For 11 lead-doped crystals we compute the distance to the site's neighbours and change in volume per atom with SevenNet-0+D3(BJ) in SevenNet. The table gives the values.

```
crystal     crystal structure                      defect  mean distance to neighbours (Å)  change in volume (%)
AlGa2AsP2                P3m1  Pb-doped, cell of 24 atoms                            2.642                   3.7
La2O3                   P-3m1  Pb-doped, cell of 45 atoms                            2.643                   0.4
Sb4SeS5                    Cm  Pb-doped, cell of 30 atoms                            2.953                   0.8
Bi3SbTe5Se                 P1  Pb-doped, cell of 30 atoms                            3.164                   0.1
GaInS2                    R3m  Pb-doped, cell of 28 atoms                            2.686                   0.8
Y2O3                     Ia-3  Pb-doped, cell of 40 atoms                            2.422                   1.0
GaInSe2                   R3m  Pb-doped, cell of 28 atoms                            2.760                   0.4
K2Al2Sb2O7              P-3m1  Pb-doped, cell of 26 atoms                            2.123                   1.2
AlAgO2                   R-3m  Pb-doped, cell of 28 atoms                            2.177                   6.5
Ga4Se3S                  P3m1  Pb-doped, cell of 32 atoms                            2.718                   1.6
Sc2InN3                 P-3m1  Pb-doped, cell of 36 atoms                            2.441                   1.8
```

Pb-doped AlAgO2 has the largest change in volume per atom in the table (6.5 %), and Pb-doped Bi3SbTe5Se has the smallest change in volume per atom (0.1 %). Sorting by distance to the site's neighbours, we find that the change in volume per atom mostly falls as the distance to the site's neighbours rises. Pb-doped AlGa2AsP2 departs from this tendency. Its distance to the site's neighbours is larger than that of Pb-doped K2Al2Sb2O7 (2.642 Å against 2.123 Å), but its change in volume per atom is larger (3.7 % against 1.2 %). Pb-doped Sb4SeS5 and Pb-doped La2O3 also depart from the tendency. Pb-doped Sb4SeS5 has the larger distance to the site's neighbours of the two, at 2.953 Å against 2.643 Å, yet its change in volume per atom of 0.8 % is larger than the 0.4 % of Pb-doped La2O3. Pb-doped AlGa2AsP2 and Pb-doped La2O3 have nearly the same distance to the site's neighbours (2.642 Å and 2.643 Å), but clearly different values of the change in volume per atom (3.7 % and 0.4 %). Grouping the 3 crystals that contain aluminium gives a mean change in volume per atom of 3.8 %. Outside this group the mean is 0.9 %.